Band gap and effective hole mass of single layers, calculated values

Calculated band gap and effective hole mass of 11 single layers are collected in the table. All values were obtained with PBEsol in FLEUR. All structures used here were relaxed beforehand with PBE.

| crystal | band gap (eV) | hole mass (mₑ) |
|---|---|---|
| GaN | 2.2 | 1.2 |
| AsI3 | 2.2 | 0.8 |
| ScSnSbTe4 | 0.6 | 0.2 |
| ZrHf2TiS8 | 0.6 | 0.2 |
| YSnSbTe4 | 0.6 | 0.2 |
| BN | 4.6 | 0.6 |
| In2SeS | 1.5 | 4.4 |
| SbI3 | 2.2 | 1.7 |
| MnCl2 | 1.7 | 1.1 |
| ZrHfTiS6 | 0.7 | 0.2 |
| ZrSeS | 0.7 | 0.2 |

Crystals with a larger effective hole mass tend to have a larger band gap as well. In2SeS departs from this trend. Its effective hole mass is larger than that of BN (4.4 mₑ against 0.6 mₑ), yet its band gap is smaller (1.5 eV against 4.6 eV). The 3 crystals that contain zirconium have a mean effective hole mass of 0.2 mₑ, compared with 1.3 mₑ for the others.